# Densities of states near the Fermi level of crystals of three elements

Calculated with rSCAN in VASP: densities of states near the Fermi level of 11 crystals of three elements. Before these calculations, all structures had been relaxed with r2SCAN+rVV10. Mean atomic masses come from the formulas, not from the calculations.

```
crystal          mean atomic mass (u)  DOS within 0.2 eV of the Fermi level (states/eV per atom)
InBN2 (P-6m2)                   38.41                                                       0.11
HgGeSe (P3m1)                  117.40                                                       0.14
ScBN2 (Aem2)                    20.95                                                       0.03
CdGeSe (P3m1)                   88.00                                                       0.31
PdMoTe4 (P2/m)                 118.80                                                       0.69
CdSnTe2 (P-6m2)                121.58                                                       0.24
MoSnSe4 (P3m1)                  88.42                                                       0.25
SiGeC (P-3m1)                   37.58                                                       0.16
PtMoTe4 (P2/m)                 133.57                                                       0.61
GeSnC (P-3m1)                   67.78                                                       0.11
GePbC (P-3m1)                   97.28                                                       0.16
```

0.69 states/eV per atom for PdMoTe4 is the highest density of states near the Fermi level listed. The lowest is 0.03 states/eV per atom, for ScBN2. As a rule, where the density of states near the Fermi level is higher, the mean atomic mass is higher too. The tendency does not always hold. For CdGeSe, the density of states near the Fermi level is higher than for HgGeSe (0.31 states/eV per atom against 0.14 states/eV per atom), and still its mean atomic mass is lower (88.00 u against 117.40 u). The same break shows for SiGeC against GeSnC. With the higher density of states near the Fermi level, 0.16 states/eV per atom against 0.11 states/eV per atom, SiGeC still has a mean atomic mass that is lower, 37.58 u against 67.78 u. Mean density of states near the Fermi level: 0.52 states/eV per atom for the 3 crystals that contain molybdenum, 0.16 states/eV per atom for the others.